This table holds the band gaps for 15 crystals that contain chlorine. None of it is measured: the numbers were computed with revPBE, using GPAW 26.7.0. Keep in mind that the geometries were taken from a PBEsol relaxation done beforehand. Unlike the other columns, the mean atomic mass is simply worked out from the formula.

```
crystal       structure  band gap (eV)  mean atomic mass (u)
PbClF            P4/nmm          3.543                  87.2
CeBrCl2              Pm          0.000                  72.7
LaBrCl2              Pm          3.623                  72.4
Cs2LiBiCl6       P4/mmm          1.413                  69.4
BaCl2             P-62m          4.707                  69.4
Cs2NaSbCl6        Fm-3m          3.118                  62.3
Rb2LiBiCl6       P4/mmm          1.578                  60.0
Rb2CuSbCl6        P-3m1          1.886                  56.9
Ba2C2S2IN2Cl         Pm          4.080                  55.3
SrClF            P4/nmm          6.066                  47.4
BaCSNCl          P2_1/m          4.049                  46.2
TiCl2          fluorite          1.111                  39.6
Li2AgCl3           Immm          2.748                  38.0
LiVCl4           I4_1md          0.000                  33.3
Li5BrCl4           Immm          5.814                  25.6
```

CeBrCl2 and LaBrCl2 have nearly the same mean atomic mass, 72.7 u and 72.4 u, but clearly different values of the band gap, 0.000 eV and 3.623 eV. We see no clear connection between the mean atomic mass and the band gap in these crystals.